The following values of maximum shift of a host atom and density of states near the Fermi level were computed for 16 carbon interstitials. All calculations were performed with PBE in the unnamed plane-wave code.

<table>
<tr><th>crystal</th><th>crystal structure</th><th>defect</th><th>max. shift of a host atom (Å)</th><th>DOS within 0.4 eV of the Fermi level (states/eV per atom)</th></tr>
<tr><td>V5Si3</td><td>P6_3/mcm</td><td>C interstitial, cell of 33 atoms</td><td>0.06</td><td>0.810</td></tr>
<tr><td>Ti3WCN</td><td>Imm2</td><td>C interstitial, cell of 31 atoms</td><td>0.09</td><td>0.509</td></tr>
<tr><td>LaY</td><td>R3m</td><td>C interstitial, cell of 25 atoms</td><td>0.11</td><td>1.534</td></tr>
<tr><td>HfNbW2C3</td><td>R3m</td><td>C interstitial, cell of 29 atoms</td><td>0.13</td><td>0.363</td></tr>
<tr><td>Nb2AlC</td><td>P6_3/mmc</td><td>C interstitial, cell of 33 atoms</td><td>0.18</td><td>0.383</td></tr>
<tr><td>Al6CoNi3Ru2</td><td>Cmmm</td><td>C interstitial, cell of 37 atoms</td><td>0.34</td><td>0.426</td></tr>
<tr><td>TiNbMo2</td><td>C2/m</td><td>C interstitial, cell of 33 atoms</td><td>0.38</td><td>0.937</td></tr>
<tr><td>La2C3</td><td>I-43d</td><td>C interstitial, cell of 41 atoms</td><td>0.39</td><td>0.522</td></tr>
<tr><td>Ti2HgC2</td><td>P4mm</td><td>C interstitial, cell of 41 atoms</td><td>0.48</td><td>0.337</td></tr>
<tr><td>Ti5Se4</td><td>I4/m</td><td>C interstitial, cell of 28 atoms</td><td>0.85</td><td>0.688</td></tr>
<tr><td>LiTiO2</td><td>I4_1/amd</td><td>C interstitial, cell of 33 atoms</td><td>0.89</td><td>0.293</td></tr>
<tr><td>FeGe</td><td>P6/mmm</td><td>C interstitial, cell of 37 atoms</td><td>1.09</td><td>0.724</td></tr>
<tr><td>Co3NiSi8</td><td>I4/mmm</td><td>C interstitial, cell of 25 atoms</td><td>1.24</td><td>0.196</td></tr>
<tr><td>HfN</td><td>rock salt</td><td>C interstitial, cell of 33 atoms</td><td>1.39</td><td>0.278</td></tr>
<tr><td>ZrN</td><td>rock salt</td><td>C interstitial, cell of 55 atoms</td><td>1.43</td><td>0.309</td></tr>
<tr><td>ZrHf3N4</td><td>Imm2</td><td>C interstitial, cell of 41 atoms</td><td>1.51</td><td>0.247</td></tr>
</table>

At one end of the range lies the C interstitial in LaY, whose density of states near the Fermi level of 1.534 states/eV per atom is the highest in the table. At the other end lies the C interstitial in Co3NiSi8, with 0.196 states/eV per atom. Crystals with a larger maximum shift of a host atom are generally found to have a lower density of states near the Fermi level, although the trend is not followed in every case. An exception to this is found in the C interstitial in FeGe and the C interstitial in HfNbW2C3. The maximum shift of a host atom of the C interstitial in FeGe is larger (1.09 Å against 0.13 Å), yet its density of states near the Fermi level is higher, at 0.724 states/eV per atom compared with 0.363 states/eV per atom. A second departure from the trend is seen for the C interstitial in TiNbMo2 and the C interstitial in Ti3WCN. Here the larger maximum shift of a host atom is held by the C interstitial in TiNbMo2, at 0.38 Å as opposed to 0.09 Å, whereas its density of states near the Fermi level of 0.937 states/eV per atom is higher than the value of 0.509 states/eV per atom calculated for the C interstitial in Ti3WCN.